We calculated density and mean nearest-neighbour distance for 10 crystals of two elements. The runs used WC in Quantum ESPRESSO. Results are in the table.

<table>
<tr><th>crystal</th><th>structure</th><th>density (g/cm³)</th><th>mean nearest-neighbour distance (Å)</th></tr>
<tr><td>LaPt5</td><td>P6/mmm</td><td>16.754</td><td>2.7603</td></tr>
<tr><td>HfO2</td><td>rutile</td><td>9.387</td><td>2.0794</td></tr>
<tr><td>HgTe</td><td>P3_221</td><td>9.105</td><td>2.7527</td></tr>
<tr><td>MoP</td><td>WC type</td><td>7.377</td><td>2.4468</td></tr>
<tr><td>CuO</td><td>P4_2/mmc</td><td>6.169</td><td>1.9305</td></tr>
<tr><td>GaSb</td><td>zinc blende</td><td>5.594</td><td>2.6428</td></tr>
<tr><td>LaSi2</td><td>P4_132</td><td>4.977</td><td>2.6175</td></tr>
<tr><td>GeO2</td><td>P4_12_12</td><td>3.874</td><td>1.7428</td></tr>
<tr><td>GeO2</td><td>Fd-3m</td><td>2.767</td><td>1.7211</td></tr>
<tr><td>SiO2</td><td>P3_121</td><td>2.583</td><td>1.6224</td></tr>
</table>

LaPt5 has the highest density in the table, at 16.754 g/cm³. SiO2 has the lowest, at 2.583 g/cm³. In most cases, a larger mean nearest-neighbour distance goes with a higher density. An exception: GaSb has a larger mean nearest-neighbour distance than HfO2 (2.6428 Å, 2.0794 Å), but a lower density (5.594 g/cm³, 9.387 g/cm³).